### Band gaps for crystals that contain sodium

The table below lists the band gaps of 8 crystals that contain sodium, calculated with LDA (VWN) in FLEUR. With PBEsol, the crystal structures had been relaxed prior to the calculations reported here. From the formula alone follows the mean atomic mass, so this column is not a calculated result.

| crystal | structure | band gap (eV) | mean atomic mass (u) |
|---|---|---|---|
| NaCu2 | P6/mmm | 0.000 | 50.0 |
| NaPb3 | Cu3Au type | 0.000 | 161.1 |
| Na3Sb | I4/mmm | 0.386 | 47.7 |
| NaSbS2 | R-3m | 0.865 | 52.2 |
| Na2CuCl3 | P-3m1 | 1.602 | 36.0 |
| Na2TaNbO6 | P4/mmm | 1.883 | 41.6 |
| NaLaTi2O6 | I-42m | 2.047 | 35.4 |
| NaLaZr2O6 | Fm-3m | 2.569 | 44.0 |

The 3 crystals that contain oxygen have a mean band gap of 2.166 eV, while the others average 0.571 eV. Crystals with a larger band gap mostly have a lower mean atomic mass. Compared with Na2CuCl3, NaLaZr2O6 has the larger band gap (2.569 eV against 1.602 eV), but its mean atomic mass, 44.0 u, is higher than the 36.0 u of Na2CuCl3.